The unnamed code was used with PBE to calculate refractive index, mean nearest-neighbour distance and minimum optical phonon frequency. The calculations cover 9 crystals that contain platinum. The table below gives the results.

\begin{tabular}{lrrr}
\hline
crystal & long-wavelength refractive index & mean nearest-neighbour distance (Å) & min. optical phonon at Γ (cm⁻¹) \\
\hline
Na2PtO2 (Immm) & 2.111 & 2.179 & 120.0 \\
Rb2PtF6 (P-3m1) & 1.526 & 2.213 & 49.9 \\
Cs2PtF6 (P-3m1) & 1.549 & 2.247 & 40.4 \\
HfPtSi (half-Heusler) & 3.956 & 2.644 & 177.0 \\
Cs3RbPt2Cl12 (P-4m2) & 1.716 & 2.654 & 30.9 \\
Cs2PtCl6 (Fm-3m) & 1.709 & 2.665 & 42.3 \\
TiPtSn (half-Heusler) & 4.550 & 2.698 & 175.3 \\
HfPtSn (half-Heusler) & 4.075 & 2.766 & 146.4 \\
ZrPtSn (half-Heusler) & 4.177 & 2.776 & 160.5 \\
\hline
\end{tabular}

In this table, a higher minimum optical phonon frequency tends to go with a higher refractive index. The tendency has exceptions. Rb2PtF6 and Cs3RbPt2Cl12 are an example of an exception. Although the minimum optical phonon frequency of Rb2PtF6 is higher, at 49.9 cm⁻¹ against 30.9 cm⁻¹, its refractive index is lower, at 1.526 against 1.716. Of the crystals in the table, 3 contain tin. Their mean refractive index is 4.267. For the rest the mean is 2.095. Going down the group in the series TiPtSn 4.550, ZrPtSn 4.177, HfPtSn 4.075, the refractive index decreases at every step.